Consider the 11 crystals that contain sulfur in the table below, whose density and volume per atom have been obtained from PBE calculations run in SIESTA 5.4.2. The mean atomic mass in the table is not a result of the calculations but follows directly from the formula.

```
crystal	structure	density (g/cm³)	volume per atom (Å³)	mean atomic mass (u)
Li3PSe2S2	Fmm2	2.602	21.84	34.2
K4HgCS	R3m	3.119	30.50	57.3
Mg4TeSeS2	Cmmm	3.568	21.40	46.0
TiMoS4	Cmmm	3.891	19.35	45.3
BaMgSO	R3m	4.234	20.56	52.4
Ge6SeS5	C2/m	4.445	21.01	56.3
MgZnHgS3	P3m1	4.518	23.68	64.4
Zn2Cd2TeS3	Pmm2	4.702	25.57	72.4
Cd5TeSeS3	R3m	4.979	28.84	86.5
Co3S4	Fd-3m	5.051	14.33	43.6
FeCo8Se3S5	I4mm	6.128	14.74	54.4
```

There is a general tendency for the volume per atom to be larger in crystals whose mean atomic mass is higher, even if not every pair follows it. One exception is FeCo8Se3S5 compared with Li3PSe2S2. Its mean atomic mass of 54.4 u exceeds the 34.2 u of Li3PSe2S2, while its volume per atom of 14.74 Å³ is smaller than the 21.84 Å³ of Li3PSe2S2. Compare K4HgCS and Ge6SeS5. Their mean atomic mass is almost equal (57.3 u and 56.3 u), while the volume per atom is 30.50 Å³ for the first and 21.01 Å³ for the second.